**Calculated net spin moments per atom of crystals of four elements**

For 16 crystals of four elements, the net spin moments per atom listed here were obtained from calculations with PW91, carried out in GPAW 26.7.0. Before these calculations, the structures were relaxed with a different method, PBE. The mean atomic mass given in the table is determined by the composition alone and does not derive from the calculations.

```
crystal     structure  net moment per atom (μB)  mean atomic mass (u)
AlFePN           P3m1                     0.924                  32.0
AlFeBi2O6         R-3                     0.500                  59.7
Sc2AlFeO6         R-3                     0.500                  26.9
AlFeBi2O6          R3                     0.500                  59.7
HfMnIn2Si2      P-3m1                     0.504                  86.5
AlInFe2Cu2      P-6m2                     0.754                  63.4
MnFeNiCu         Pmmm                     1.532                  58.3
Li2CuW2O8         P-1                     0.077                  44.1
MnFeNi5Pd        Amm2                     1.221                  63.8
Zr2TiNbO8       P-4m2                     0.033                  37.6
HfMnFe4O8       F-43m                     1.550                  41.8
FeCu2SnSe4       Fmm2                     0.000                  77.2
MnCoPd3Pt3      P-4m2                     0.930                 127.3
HfTiCoSi2       I-4m2                     0.244                  68.3
Mn2CoCuGe2      P-6m2                     0.992                  62.9
V4Mn3PbO12       Im-3                     0.950                  38.4
```

The net spin moment per atom ranges from 0.000 μB for FeCu2SnSe4 to 1.550 μB for HfMnFe4O8. For the crystals listed, knowledge of the mean atomic mass gives little indication of the net spin moment per atom. Taking separately the 7 crystals that contain manganese, one obtains a mean net spin moment per atom of 1.097 μB. The remaining crystals give 0.392 μB.